## Exercise: distance to the site's neighbours, change in volume per atom and maximum gap near the Fermi level for point defects in crystals that contain zinc

We look at 11 point defects in crystals that contain zinc. The table gives their distance to the site's neighbours, change in volume per atom and maximum gap near the Fermi level. The values were calculated in the unnamed code with r2SCAN+D3(BJ).

```
crystal,crystal structure,defect,mean distance to neighbours (Å),change in volume (%),max. gap near the Fermi level (eV)
ZnSiP2,I-42d,25% Sn,2.4680,4.7,1.534
MgZnO2,P-4m2,"In-doped, cell of 32 atoms",2.0992,2.8,2.153
Zn2TeSe,P2,"Br-doped, cell of 24 atoms",2.9733,2.5,1.240
ZnGa2S4,P-42m,"Cd-doped, cell of 28 atoms",2.4931,2.2,2.528
ZnSnAs2,I-42d,"Cd-doped, cell of 32 atoms",2.5997,1.5,0.335
ZnTe,zinc blende,"Nb-doped, cell of 32 atoms",2.7586,1.3,1.078
ZnCu2SiS4,Pmn2_1,"Ga-doped, cell of 32 atoms",2.4513,1.2,0.668
ZnGeAs2,I-42d,"In-doped, cell of 40 atoms",2.5833,1.0,0.669
Zn3CdS4,P3m1,"Sb-doped, cell of 32 atoms",2.6756,1.0,1.438
ZnCu2SiSe4,Pmn2_1,"Ga-doped, cell of 32 atoms",2.3946,0.7,1.029
Cu2ZnSnS4,I-42m,"Be-doped, cell of 32 atoms",2.1521,-1.9,0.376
```

Compare the distance to the site's neighbours with the change in volume per atom. No clear pattern appears. Take the 3 crystals that contain copper. Their distance to the site's neighbours is 2.3327 Å on average. The remaining crystals average 2.5814 Å.